# Calculated shear modulus, transverse speed of sound, volume per atom and longitudinal speed of sound for crystals of three elements

Here are shear modulus, transverse speed of sound, volume per atom and longitudinal speed of sound for 8 crystals of three elements. All values come from PBEsol calculations run in the unnamed code.

```
crystal   structure  shear modulus (GPa)  transverse speed of sound (km/s)  volume per atom (Å³)  longitudinal speed of sound (km/s)
Nb2CoRu      P4/mmm                 47.4                             2.208                 14.77                                5.46
KBeN           Cmce                 46.1                             4.247                 13.44                                6.75
LaNdS2       P4/mmm                 44.7                             2.714                 23.73                                4.84
LuScF6         P2/m                 43.2                             2.826                 12.83                                5.37
AlGa2As3      I-4m2                 41.9                             2.964                 22.73                                5.14
Ba2Sn3O8       C2/m                 35.9                             2.439                 16.08                                5.00
In2NiS4      spinel                 26.1                             2.291                 19.91                                4.55
InBiS3          R3c                 15.9                             1.667                 24.46                                3.78
```

Of all crystals in the table, InBiS3 has the largest volume per atom (24.46 Å³) and LuScF6 the smallest volume per atom (12.83 Å³). Roughly speaking, longitudinal speed of sound runs against volume per atom: a larger volume per atom mostly goes with a lower longitudinal speed of sound.

Nb2CoRu and LuScF6 don't fit this. The volume per atom of Nb2CoRu is larger (14.77 Å³ vs. 12.83 Å³), but its longitudinal speed of sound of 5.46 km/s is higher than the 5.37 km/s of LuScF6. The 3 crystals that contain sulfur have a mean volume per atom of 22.70 Å³. For the others the mean is 15.97 Å³.